### Minimum direct gap, ionisation energy and electron affinity of sheets that contain selenium

The table lists the minimum direct gap, ionisation energy and electron affinity of 13 sheets that contain selenium, calculated with LAK in VASP. Relaxation of the structures was done earlier with PBE+D3(BJ), not with the method used here.

```
crystal	form	minimum direct gap (eV)	ionisation energy (eV)	electron affinity (eV)
GaSe	turned 180°, Se over Ga	2.39	5.8	3.5
In2SeS	single layer	2.26	5.9	3.6
InSe	4 layers	1.99	5.7	3.8
HfSe2	2 layers	1.94	5.8	4.9
Ga2TeSe	2 layers	1.81	5.6	4.0
WSe2	3 layers	1.80	5.0	3.7
MoSe2	4 layers	1.64	5.1	4.0
Bi2TeSe2	parallel, Se over Se	1.55	5.9	4.4
WMoSe4	2 layers	1.51	5.2	3.8
SnSe2	4 layers	1.45	6.2	5.1
ZrHfSe2S2	single layer	1.13	6.2	5.1
GeSn2Se6	3 layers	1.02	6.2	5.3
ZrSn3Se8	single layer	0.73	6.4	5.6
```

Of all entries, ZrSn3Se8 has the highest ionisation energy (6.4 eV) and WSe2 the lowest ionisation energy (5.0 eV). In most cases, a crystal with a higher ionisation energy also has a larger electron affinity. Compare GaSe and MoSe2: the ionisation energy of GaSe is higher (5.8 eV against 5.1 eV), but its electron affinity is smaller (3.5 eV against 4.0 eV). Mean ionisation energy: 6.3 eV for the 3 crystals that contain tin, 5.6 eV for the others.